Computed minimum direct gaps: crystals of four elements

The table lists minimum direct gaps for 8 crystals of four elements, calculated with HSE06+D3(BJ) in VASP. Prior to these runs, each structure was relaxed with PBEsol. The mean atomic mass is taken from the formula rather than computed.

```
crystal              minimum direct gap (eV)  mean atomic mass (u)
Al3In2As2P3 (R3m)                       2.34                 55.34
Na2SrCdSb2 (Pmc2_1)                     0.89                 81.59
Zn2Cd2SeS3 (P3m1)                       1.86                 66.34
Rb2CuSbCl6 (P-3m1)                      3.48                 56.89
AlB2Sb2As (P3m1)                        2.03                 61.17
Zn2Hg2SeS3 (P3m1)                       0.79                 88.39
CaGaSiH (P3m1)                          1.81                 34.72
In6SbAs2P3 (P-4m2)                      0.67                 87.79
```

- Broadly, a crystal with a larger minimum direct gap has a lower mean atomic mass.
- One case against the tendency is Rb2CuSbCl6 versus CaGaSiH: minimum direct gap 3.48 eV against 1.81 eV, but mean atomic mass 56.89 u against 34.72 u, so the mean atomic mass of Rb2CuSbCl6 is higher.
- Of all entries, Rb2CuSbCl6 has the largest minimum direct gap, at 3.48 eV, and In6SbAs2P3 the smallest, at 0.67 eV.

Whether every one of these crystals can be made is not shown by such calculations. Some exist only on paper.